r2SCAN calculations performed in VASP 6.6.1 provide the density of states near the Fermi level and Fermi velocity of the 8 crystals of three elements collected here. The crystal structures used here had previously been relaxed with PBE.

| crystal | DOS within 0.2 eV of the Fermi level (states/eV per atom) | mean Fermi velocity (×10⁵ m/s) |
|---|---|---|
| AlCoAg (R3m) | 0.3 | 6.58 |
| NiSnAs2 (R3m) | 0.6 | 5.27 |
| Co2AgRh (P3m1) | 0.7 | 4.00 |
| MnFeCo (I4mm) | 0.7 | 3.63 |
| LiMoN2 (R3m) | 0.6 | 3.03 |
| TiTaN2 (Imm2) | 0.7 | 2.50 |
| TiVCo2 (Pmm2) | 1.1 | 2.37 |
| TiAl2Ag (P3m1) | 0.9 | 2.35 |

The highest density of states near the Fermi level in the table belongs to TiVCo2 (1.1 states/eV per atom), the lowest density of states near the Fermi level to AlCoAg (0.3 states/eV per atom). Fermi velocity and density of states near the Fermi level are negatively correlated in this set: crystals whose Fermi velocity is higher mostly have a lower density of states near the Fermi level. The trend does not hold for Co2AgRh and LiMoN2. Although the Fermi velocity of Co2AgRh, 4.00 ×10⁵ m/s, is higher than that of LiMoN2, 3.03 ×10⁵ m/s, the density of states near the Fermi level of Co2AgRh (0.7 states/eV per atom) is higher than that of LiMoN2 (0.6 states/eV per atom).